Below are PBEsol values of net spin moment per atom, elastic constant C12, density of states near the Fermi level and degree of spin polarisation near the Fermi level for 6 crystals of three elements, obtained with the unnamed plane-wave code.

```
crystal,net moment per atom (μB),C12 (GPa),DOS within 0.2 eV of the Fermi level (states/eV per atom),degree of spin polarisation (%)
AlFe2Mo (Heusler),0.20,223.93,0.9,82
FeNi6Pt (P4/mmm),0.87,191.90,1.2,62
Fe6Ge2B (P-62m),1.39,169.24,0.5,36
MnFe2Pt5 (I4/mmm),1.43,121.89,0.9,17
FeNiSb (half-Heusler),1.13,115.13,1.9,79
MgTiPt2 (P4/mmm),0.07,90.58,0.6,0
```

Crystals with a higher elastic constant C12 mostly have a higher degree of spin polarisation near the Fermi level as well. Counter to this, the degree of spin polarisation near the Fermi level of Fe6Ge2B (36 %) is lower than that of FeNiSb (79 %), although Fe6Ge2B has the higher elastic constant C12 (169.24 GPa against 115.13 GPa). The elastic constant C12 is highest for AlFe2Mo, at 223.93 GPa, and lowest for MgTiPt2, at 90.58 GPa.